**Crystals that contain cadmium: elastic constant C11, Young's modulus and maximum zone-centre phonon frequency without LO shift**

Take 10 crystals that contain cadmium. Their elastic constant C11, Young's modulus and maximum zone-centre phonon frequency without LO shift, as listed below, were obtained from PET-OMAD-S calculations in UPET.

```json
[
  {"crystal": "LiCdP", "structure": "half-Heusler", "C11 (GPa)": 101.8, "Young's modulus (GPa)": 90.7, "max. phonon at Γ, no LO shift (cm⁻¹)": 289.4},
  {"crystal": "CdF2", "structure": "fluorite", "C11 (GPa)": 175.2, "Young's modulus (GPa)": 78.3, "max. phonon at Γ, no LO shift (cm⁻¹)": 301.0},
  {"crystal": "Cd3Pb3B2C2", "structure": "P-6m2", "C11 (GPa)": 103.6, "Young's modulus (GPa)": 63.1, "max. phonon at Γ, no LO shift (cm⁻¹)": 491.0},
  {"crystal": "CaHfCd2Sn4", "structure": "P4/mmm", "C11 (GPa)": 78.0, "Young's modulus (GPa)": 61.6, "max. phonon at Γ, no LO shift (cm⁻¹)": 193.9},
  {"crystal": "MgIn4CdS8", "structure": "F-43m", "C11 (GPa)": 84.8, "Young's modulus (GPa)": 60.0, "max. phonon at Γ, no LO shift (cm⁻¹)": 353.7},
  {"crystal": "Mg2Zn2CdS5", "structure": "I-4m2", "C11 (GPa)": 101.5, "Young's modulus (GPa)": 59.3, "max. phonon at Γ, no LO shift (cm⁻¹)": 389.7},
  {"crystal": "Cd4HgS5", "structure": "I-4m2", "C11 (GPa)": 87.4, "Young's modulus (GPa)": 44.5, "max. phonon at Γ, no LO shift (cm⁻¹)": 284.7},
  {"crystal": "Zn2CdHgTe4", "structure": "R3m", "C11 (GPa)": 67.7, "Young's modulus (GPa)": 43.9, "max. phonon at Γ, no LO shift (cm⁻¹)": 184.4},
  {"crystal": "Cd6TeSe5", "structure": "R3", "C11 (GPa)": 67.1, "Young's modulus (GPa)": 38.1, "max. phonon at Γ, no LO shift (cm⁻¹)": 188.1},
  {"crystal": "TiCdBi2", "structure": "R3m", "C11 (GPa)": 59.0, "Young's modulus (GPa)": 20.3, "max. phonon at Γ, no LO shift (cm⁻¹)": 183.4}
]
```

Now compare the maximum zone-centre phonon frequency without LO shift with the elastic constant C11. Crystals whose maximum zone-centre phonon frequency without LO shift is higher mostly have a higher elastic constant C11 too. This is a tendency, not a strict rule. MgIn4CdS8 and LiCdP break the pattern. The maximum zone-centre phonon frequency without LO shift of MgIn4CdS8 is higher: 353.7 cm⁻¹ against 289.4 cm⁻¹. But its elastic constant C11 is lower: 84.8 GPa against 101.8 GPa. In the table, Cd3Pb3B2C2 has the highest maximum zone-centre phonon frequency without LO shift. That value is 491.0 cm⁻¹. At the other end sits TiCdBi2, with 183.4 cm⁻¹.